Density of states near the Fermi level and Fermi velocity across crystals of two elements

Below are 8 crystals of two elements with their density of states near the Fermi level and Fermi velocity, all computed at the LDA+SOC level using GPAW. All crystal structures used here come from an earlier relaxation with PBE+D3(BJ).

\begin{tabular}{lrrr}
\hline
crystal & structure & DOS within 0.2 eV of the Fermi level (states/eV per atom) & mean Fermi velocity (×10⁵ m/s) \\
\hline
WAs2 & I4/mmm & 0.589 & 5.2 \\
WP2 & I4/mmm & 0.556 & 6.6 \\
SnTe2 & CdI2 type & 0.550 & 9.2 \\
TaS2 & R-3m & 0.508 & 5.1 \\
PdTe2 & CdI2 type & 0.497 & 6.3 \\
MoS2 & CdI2 type & 0.395 & 3.8 \\
HfTe2 & CdI2 type & 0.328 & 5.1 \\
WGe2 & I4/mmm & 0.292 & 4.6 \\
\hline
\end{tabular}

Crystals with a higher density of states near the Fermi level tend to have a higher Fermi velocity as well. Compare WAs2 and SnTe2: WAs2 has the higher density of states near the Fermi level, 0.589 states/eV per atom against 0.550 states/eV per atom, yet its Fermi velocity of 5.2 ×10⁵ m/s is lower than the 9.2 ×10⁵ m/s found for SnTe2. Averaged over the 3 entries that contain tellurium, the Fermi velocity is 6.9 ×10⁵ m/s. For the rest it is 5.1 ×10⁵ m/s.